### Crystals that contain phosphorus: minimum direct gaps

For 8 crystals that contain phosphorus, the table gives the minimum direct gaps as calculated with HSE06 using VASP 6.6.1. All structures come from an earlier relaxation with PBEsol. Unlike the other columns, the mean atomic mass follows directly from the formula.

\begin{tabular}{lrrr}
\hline
crystal & structure & mean atomic mass (u) & minimum direct gap (eV) \\
\hline
TiCoP & half-Heusler & 45.9 & 3.13 \\
Mg3P2 & P-3m1 & 27.0 & 2.62 \\
Al4AsP3 & Cm & 34.5 & 2.43 \\
AlBPN & P3m1 & 20.7 & 2.22 \\
Al4SbAs2P & I-42m & 51.3 & 1.84 \\
SiPbP2 & P3m1 & 74.3 & 1.70 \\
In4AsP3 & R3m & 78.4 & 1.08 \\
AlIn3Sb3P & R3m & 96.0 & 0.92 \\
\hline
\end{tabular}

Where the minimum direct gap is larger, the mean atomic mass is usually lower. Compared with AlBPN, TiCoP has the larger minimum direct gap (3.13 eV against 2.22 eV) and still the higher mean atomic mass (45.9 u against 20.7 u).